I ran PBEsol calculations in the unnamed plane-wave code for 6 crystals of space group P-42m that contain oxygen and collected their minimum optical phonon frequency, minimum direct gap, maximum zone-centre phonon frequency without LO shift and lattice parameter a in the table below.

```
crystal	min. optical phonon at Γ (cm⁻¹)	minimum direct gap (eV)	max. phonon at Γ, no LO shift (cm⁻¹)	a (Å)
HfGe3O8	-208.16	1.782	814.53	4.702
HfTi3O8	-149.62	2.554	774.63	4.836
ZrHf2TiO8	101.11	3.451	728.54	5.037
HfSn3O8	-150.98	1.749	705.52	5.041
ZrHf3O8	79.67	4.464	710.66	5.051
Zr3HfO8	97.57	4.208	702.94	5.063
```

I see a tendency for the maximum zone-centre phonon frequency without LO shift to run against the lattice parameter a: where the lattice parameter a is larger, the maximum zone-centre phonon frequency without LO shift is mostly lower. An example against the trend: ZrHf3O8 has a larger lattice parameter a than HfSn3O8, 5.051 Å compared with 5.041 Å, and still a higher maximum zone-centre phonon frequency without LO shift, 710.66 cm⁻¹ compared with 705.52 cm⁻¹. The lattice parameter a ranges from 4.702 Å for HfGe3O8 to 5.063 Å for Zr3HfO8.

Negative entries in the phonon table are imaginary frequencies, not real negative ones. I read each of them as a sign that the structure is unstable in this form.